VASP was used to compute the band gaps of 7 crystals of space group R3m with HSEsol. The table collects the results. Before these calculations, the structures had been relaxed with PBEsol. One column needs no calculation. The mean atomic mass comes straight from the formula.

```
crystal	mean atomic mass (u)	band gap (eV)
Y2ScInN4	49.20	1.8
MgZn3O4	35.56	2.7
Al2AsP	39.96	2.0
Hg2TeSe	151.94	0.0
ZnPb4Te4Se	148.36	0.5
Cs4SnTeS3	97.13	2.7
Ge4SnTe4Se	99.86	0.7
```

As a rule, the band gap goes down as the mean atomic mass goes up. It is a tendency, not a law. The tendency does not hold for Cs4SnTeS3 and Al2AsP. With 97.13 u against 39.96 u, Cs4SnTeS3 has the higher mean atomic mass, but with 2.7 eV against 2.0 eV, its band gap is larger. The 3 crystals that contain selenium have a mean band gap of 0.4 eV. The others average 2.3 eV.